Here are 14 crystals of three elements. We calculated their density and volume per atom with CHGNet 0.3.0, using the chgnet package. Don't count the mean atomic mass as a result. It comes from the formula alone.

```json
[
  {"crystal": "NaAlO2", "structure": "R-3m", "density (g/cm³)": 3.49, "volume per atom (Å³)": 9.76, "mean atomic mass (u)": 20},
  {"crystal": "TaVO5", "structure": "P-1", "density (g/cm³)": 6.31, "volume per atom (Å³)": 11.72, "mean atomic mass (u)": 45},
  {"crystal": "Hf3Si3N8", "structure": "R3", "density (g/cm³)": 7.24, "volume per atom (Å³)": 11.99, "mean atomic mass (u)": 52},
  {"crystal": "LiAgSn2", "structure": "P-3m1", "density (g/cm³)": 5.92, "volume per atom (Å³)": 24.71, "mean atomic mass (u)": 88},
  {"crystal": "MgSeO4", "structure": "Cmcm", "density (g/cm³)": 3.63, "volume per atom (Å³)": 12.75, "mean atomic mass (u)": 28},
  {"crystal": "TiGeO4", "structure": "P2_1/c", "density (g/cm³)": 4.99, "volume per atom (Å³)": 10.23, "mean atomic mass (u)": 31},
  {"crystal": "Y3AlN4", "structure": "Cmmm", "density (g/cm³)": 5.39, "volume per atom (Å³)": 13.46, "mean atomic mass (u)": 44},
  {"crystal": "HfTi3O8", "structure": "Cmmm", "density (g/cm³)": 5.58, "volume per atom (Å³)": 11.17, "mean atomic mass (u)": 38},
  {"crystal": "LiGa2Pd", "structure": "Heusler", "density (g/cm³)": 7.03, "volume per atom (Å³)": 14.94, "mean atomic mass (u)": 63},
  {"crystal": "TiRuO4", "structure": "Cmmm", "density (g/cm³)": 5.37, "volume per atom (Å³)": 10.97, "mean atomic mass (u)": 35},
  {"crystal": "Mg3ZnS4", "structure": "P-43m", "density (g/cm³)": 2.47, "volume per atom (Å³)": 22.39, "mean atomic mass (u)": 33},
  {"crystal": "Ti4AlN3", "structure": "P6_3/mmc", "density (g/cm³)": 4.72, "volume per atom (Å³)": 11.44, "mean atomic mass (u)": 33},
  {"crystal": "Mg5Te3Se2", "structure": "C2/m", "density (g/cm³)": 4.47, "volume per atom (Å³)": 24.59, "mean atomic mass (u)": 66},
  {"crystal": "SrAgAs", "structure": "P6_3/mmc", "density (g/cm³)": 5.92, "volume per atom (Å³)": 25.29, "mean atomic mass (u)": 90}
]
```

Now compare the mean atomic mass with the volume per atom. A higher mean atomic mass mostly comes with a larger volume per atom. But look at TaVO5 and Mg3ZnS4. TaVO5 has the higher mean atomic mass, 45 u against 33 u. Yet its volume per atom is smaller: 11.72 Å³ against 22.39 Å³. The volume per atom runs from 9.76 Å³ for NaAlO2 up to 25.29 Å³ for SrAgAs.